### Calculated minimum direct gaps of crystals of three elements

This section collects minimum direct gaps for 16 crystals of three elements. The values are results of HSEsol calculations carried out with VASP 6.6.1. The crystal structures used here had been relaxed beforehand with PBEsol. Only the mean atomic mass is not a calculated quantity here. It is fixed by the formula.

| crystal | structure | minimum direct gap (eV) | mean atomic mass (u) |
|---|---|---|---|
| Pb4Se3S | P4/mmm | 0.597 | 137.22 |
| Al2BiSb | R3m | 1.037 | 96.18 |
| In5CuSe8 | P-42m | 1.018 | 90.67 |
| Ca3PbO | Pm-3m | 0.320 | 68.69 |
| ScTaO4 | P2/c | 5.688 | 48.32 |
| ScTaO4 | C2/c | 5.365 | 48.32 |
| VInC2 | R3m | 1.747 | 47.45 |
| BaTiO3 | C222_1 | 3.411 | 46.64 |
| BaTiO3 | P4mm | 3.619 | 46.64 |
| MgSnN2 | R3m | 0.643 | 42.76 |
| Sr2TiO4 | I4/mmm | 3.631 | 41.01 |
| SnSiO4 | F-43m | 4.851 | 35.13 |
| CaClF | P4/nmm | 7.131 | 31.51 |
| K2TiF6 | P-3m1 | 7.117 | 26.67 |
| GaBO3 | R-3c | 6.141 | 25.71 |
| ZrSi5N8 | F-43m | 4.664 | 24.55 |

At the upper end of the minimum direct gap column stands CaClF with 7.131 eV. At the lower end stands Ca3PbO with 0.320 eV. There is a general tendency for the minimum direct gap to be smaller in crystals whose mean atomic mass is higher. Not every pair follows the rule. For ScTaO4 (P2/c) the mean atomic mass is 48.32 u and for MgSnN2 it is 42.76 u, yet the minimum direct gap of ScTaO4 (P2/c) (5.688 eV) is larger than that of MgSnN2 (0.643 eV). ScTaO4 (C2/c) and VInC2 have nearly the same mean atomic mass (48.32 u and 47.45 u), but their minimum direct gap differs clearly: 5.365 eV against 1.747 eV.